**Minimum direct gaps for a set of crystals of four elements**

The table below lists the minimum direct gaps of 15 crystals of four elements, calculated with HSE06@PBE in GPAW. Structures used here had been relaxed beforehand with PBE. The column for mean atomic mass follows from each formula and is not an output of the calculations.

| crystal | structure | minimum direct gap (eV) | mean atomic mass (u) |
|---|---|---|---|
| Li16Nb2N8O | R-3 | 4.68 | 16 |
| Li2NbOF5 | P3_1 | 6.48 | 24 |
| Mg4ZrSiO8 | C2/m | 5.03 | 25 |
| NaNb2HO6 | R3 | 4.76 | 31 |
| Si2GeSnO8 | Pmmm | 3.88 | 31 |
| Li2TaPO6 | P4/m | 4.63 | 32 |
| YGa2InO6 | R3 | 3.85 | 44 |
| MgCd2MoO6 | I4/m | 3.17 | 44 |
| SrY2SnO6 | R32 | 2.95 | 48 |
| K2Si2Pb2O7 | P-3 | 4.42 | 51 |
| Li4GaIn3Se8 | R3m | 0.93 | 67 |
| ZnSnSeS | P3m1 | 1.74 | 74 |
| Cs2Zn3TeN2 | P6/mmm | 0.96 | 77 |
| Al2GaInSb4 | P-42m | 0.84 | 91 |
| ZnPb5Se2S4 | C2/m | 1.57 | 116 |

Crystals with a larger minimum direct gap mostly have a lower mean atomic mass, though not in every case. One exception: K2Si2Pb2O7 has the larger minimum direct gap (4.42 eV against 3.17 eV for MgCd2MoO6), yet its mean atomic mass (51 u) is higher than that of MgCd2MoO6 (44 u). The same break in the pattern appears for Mg4ZrSiO8 and Li16Nb2N8O. Mg4ZrSiO8's minimum direct gap is larger, at 5.03 eV against 4.68 eV, whereas Mg4ZrSiO8's mean atomic mass is higher, at 25 u against 16 u. For the 10 entries that contain oxygen, the mean minimum direct gap comes to 4.38 eV. For the rest it is 1.21 eV. Of all entries, Li2NbOF5 has the largest minimum direct gap at 6.48 eV, while Al2GaInSb4 has the smallest at 0.84 eV.